Each row is one of 15 arsenic vacancies in crystals that contain arsenic, with its defect formation energy and outward shift of the neighbours as calculated with SevenNet-l3i5 in SevenNet.

| crystal | crystal structure | defect | defect formation energy (eV) | mean outward shift of neighbours (Å) |
|---|---|---|---|---|
| GaAl3As4 | Amm2 | As vacancy (next to 4 Al), cell of 31 atoms | 3.605 | -0.347 |
| Al3Ga4As7 | R3m | As vacancy (site 6 of 7), cell of 55 atoms | 3.601 | -0.343 |
| Sc2Ta2GaAs | F222 | As vacancy, cell of 35 atoms | 3.440 | -0.035 |
| Hf2AsP | P6_3/mmc | As vacancy, cell of 31 atoms | 3.375 | 0.064 |
| AlIn2AsP2 | Imm2 | As vacancy, cell of 29 atoms | 3.166 | 0.019 |
| Al3InAs3P | Amm2 | As vacancy (next to 3 Al and 1 In), cell of 31 atoms | 3.030 | -0.302 |
| SrFe2As2 | I4/mmm | As vacancy, cell of 24 atoms | 2.810 | -0.228 |
| AlInAsP | Cc | As vacancy, cell of 31 atoms | 2.792 | -0.167 |
| AlGa2SbAs2 | Imm2 | As vacancy (next to 4 Ga), cell of 29 atoms | 2.542 | -0.045 |
| AlInAs2 | R3m | As vacancy (next to 1 Al and 3 In), cell of 31 atoms | 1.882 | -0.429 |
| ZnSiSbAs | R3m | As vacancy, cell of 27 atoms | 1.872 | 0.185 |
| In4Sb3As | P-4m2 | As vacancy, cell of 31 atoms | 1.771 | -0.247 |
| RbZn4As3 | P4/mmm | As vacancy (8-fold site), cell of 31 atoms | 1.077 | -0.333 |
| Cd3As2 | P4_2/nmc | As vacancy (site 1 of 3), cell of 39 atoms | 0.954 | -0.297 |
| Ga3B4As7 | R3m | As vacancy (site 5 of 7), cell of 41 atoms | 0.396 | -0.383 |

There is no obvious connection in this table between the defect formation energy of a crystal and its outward shift of the neighbours. Here's one grouping: 3 crystals that contain antimony, with a mean outward shift of the neighbours of -0.036 Å, and the others, with a mean of -0.232 Å. Similar defect formation energy doesn't mean similar outward shift of the neighbours, as the As vacancy in AlInAs2 (1.882 eV) and the As vacancy in ZnSiSbAs (1.872 eV) show with an outward shift of the neighbours of -0.429 Å and 0.185 Å respectively. Here we treat the defects as neutral, and the energies assume atoms are exchanged with the pure elements.